For 14 crystals that contain tellurium, the band gaps were calculated with SCAN, using GPAW. The table collects the results. The crystal structures had been relaxed with PBEsol before these calculations. The mean atomic mass is not a calculated result. It follows directly from the formula.

| crystal | structure | band gap (eV) | mean atomic mass (u) |
|---|---|---|---|
| Zn4TeSe3 | P-43m | 1.525 | 78.3 |
| CdTe | wurtzite | 1.079 | 120.0 |
| SrPb3Te4 | Pm-3m | 0.965 | 152.5 |
| Be2CdTe3 | C222 | 0.928 | 85.5 |
| PbTe | rock salt | 0.817 | 167.4 |
| CdPb2Te3 | C2 | 0.778 | 151.6 |
| Zn2CdTe3 | C222 | 0.612 | 104.3 |
| GeTe | R3m | 0.345 | 100.1 |
| Ge3TeSeS | I4mm | 0.296 | 76.1 |
| Pb2TeSe | P-4m2 | 0.283 | 155.2 |
| LiInTe2 | P3m1 | 0.271 | 94.2 |
| Ge3SnTe4 | Cmmm | 0.000 | 105.9 |
| Hg4TeSeS2 | P3m1 | 0.000 | 134.1 |
| GeBi2Te2S2 | I-4m2 | 0.000 | 115.7 |

Among the 3 crystals that contain sulfur, the mean band gap is 0.099 eV. The other crystals give a mean of 0.691 eV. Knowing the band gap of a crystal here says little about its mean atomic mass. Some of the crystals listed exist only on paper. The calculations do not tell which of them can be made.